Using FLEUR MaX-R8.1 with LDA (VWN), we calculated the Fermi velocity and density of states near the Fermi level of 9 crystals of space group P4mm. Here are the numbers. The crystal structures used here had been relaxed beforehand with PBE. The mean atomic mass needs no calculation of this kind, since the formula fixes it.

```
crystal   mean atomic mass (u)  mean Fermi velocity (×10⁵ m/s)  DOS within 0.2 eV of the Fermi level (states/eV per atom)
TiCoRuW                  97.93                           2.981                                                        0.9
TiTaCoRu                 97.20                           2.678                                                        1.1
FePdRh2                  92.02                           2.671                                                        1.5
TiNbCoRu                 75.19                           2.511                                                        1.1
FeCo2Pd                  70.03                           3.226                                                        0.9
MnCo2Pd                  69.81                           2.809                                                        0.8
AlNi2Sb                  66.53                           4.986                                                        0.4
CoNiSiGe                 54.59                           3.487                                                        0.6
FeCoSiGe                 53.87                           2.552                                                        0.7
```

Crystals with a higher density of states near the Fermi level tend to have a higher mean atomic mass as well, though not in every case. One exception is FePdRh2 compared with TiCoRuW: FePdRh2 has the higher density of states near the Fermi level of the two (1.5 states/eV per atom against 0.9 states/eV per atom), yet its mean atomic mass is lower (92.02 u against 97.93 u). The highest density of states near the Fermi level in the table belongs to FePdRh2 (1.5 states/eV per atom), and the lowest to AlNi2Sb (0.4 states/eV per atom).